Computed lattice parameter b and band gap across crystals of space group I222

For each of 8 crystals of space group I222, the lattice parameter b and band gap were calculated with PBE, using GPAW 26.7.0, and are entered in the table. As a rule, PBE underestimates band gaps relative to measurement.

| crystal | b (Å) | band gap (eV) |
|---|---|---|
| Na4TaSbAs4 | 7.14 | 1.3 |
| Na4VSbAs4 | 6.99 | 0.9 |
| GaTlSe2 | 7.91 | 0.3 |
| GaInTe2 | 8.37 | 0.0 |
| ZrHf4GeO12 | 10.48 | 4.4 |
| K4MnZnTe4 | 7.42 | 1.5 |
| Na4NbSbAs4 | 7.13 | 1.2 |
| BaAg2SnSe4 | 7.71 | 0.2 |

Range of band gap: from 0.0 eV for GaInTe2 up to 4.4 eV for ZrHf4GeO12. Between the band gap and the lattice parameter b there is no clear connection in this set.